# Films that contain chromium, calculated net spin moment per atom and mean nearest-neighbour distance

For 8 films that contain chromium, net spin moment per atom and mean nearest-neighbour distance were calculated with PBE, using GPAW.

<table>
<tr><th>crystal</th><th>crystal structure</th><th>film</th><th>net moment per atom (μB)</th><th>mean nearest-neighbour distance (Å)</th></tr>
<tr><td>CrS2(110)</td><td>I-42d</td><td>9.0 Å</td><td>0.67</td><td>2.136</td></tr>
<tr><td>TiCrS2(10-10)</td><td>P-3m1</td><td>8.8 Å</td><td>0.93</td><td>2.395</td></tr>
<tr><td>CrAs(010)</td><td>Pnma</td><td>5.4 Å</td><td>1.42</td><td>2.450</td></tr>
<tr><td>NaCrSe2(11-20)</td><td>–</td><td>8 Å, Na at the surface</td><td>0.75</td><td>2.574</td></tr>
<tr><td>NaCr2HgSe4(11-20)</td><td>–</td><td>8 Å, Hg at the surface</td><td>0.62</td><td>2.602</td></tr>
<tr><td>Nb3V2Cr(010)</td><td>–</td><td>14 Å, Cr at the surface</td><td>0.09</td><td>2.622</td></tr>
<tr><td>CrTe(11-20)</td><td>NiAs type</td><td>8.3 Å</td><td>1.99</td><td>2.760</td></tr>
<tr><td>CrAu4(110)</td><td>I4/m</td><td>4.6 Å</td><td>0.83</td><td>2.768</td></tr>
</table>

The mean nearest-neighbour distance does not follow the net spin moment per atom in any clear way here. CrAu4(110) has the largest mean nearest-neighbour distance in the table, 2.768 Å, and CrS2(110) the smallest, 2.136 Å.